# Computed work function and density of states near the Fermi level for films that contain tantalum

Using CP2K at the PBEsol level, I obtained the work function and density of states near the Fermi level of 15 films that contain tantalum, as listed below.

| crystal | crystal structure | film | work function (eV) | DOS within 0.2 eV of the Fermi level (states/eV per atom) |
|---|---|---|---|---|
| Ta5Nb9W6(110) | – | 12 Å, W at the surface | 4.8 | 1.17 |
| TaNbN2(100) | Imm2 | 8.8 Å | 4.3 | 0.52 |
| TaNbAsP(100) | Imm2 | 5.0 Å | 4.8 | 0.71 |
| TiTaSi2(010) | – | 8 Å, Ta at the surface | 4.2 | 0.67 |
| TiTaRu2(110) | – | 9 Å, Ta at the surface | 5.0 | 0.57 |
| TaV4(110) | – | 8 Å, V at the surface | 4.3 | 1.43 |
| Ta4GaSe8(001) | F-43m | 5.2 Å | 4.7 | 0.66 |
| TaN(11-20) | – | 9 Å, Ta at the surface | 4.6 | 0.50 |
| Ti2Ta2NbSi2Ge2(001) | – | 13 Å, Ti at the surface | 4.9 | 0.95 |
| Sc4Ta6C5(11-20) | – | 8 Å, Sc at the surface | 2.8 | 0.86 |
| ScTaAlGa(110) | – | 7 Å, Al at the surface | 4.2 | 0.92 |
| TaW3(110) | Fm-3m | 4.5 Å | 4.6 | 0.89 |
| Ta2NbC3(001) | Immm | 9.5 Å | 4.2 | 0.40 |
| TaMo(100) | Cmmm | 8.0 Å | 3.9 | 1.08 |
| Ta2VN3(11-20) | – | 9 Å, V at the surface | 4.1 | 0.31 |

In this table I find no clear relation between the density of states near the Fermi level and the work function. In this table TiTaRu2(110) has the largest work function, 5.0 eV, and Sc4Ta6C5(11-20) the smallest, 2.8 eV.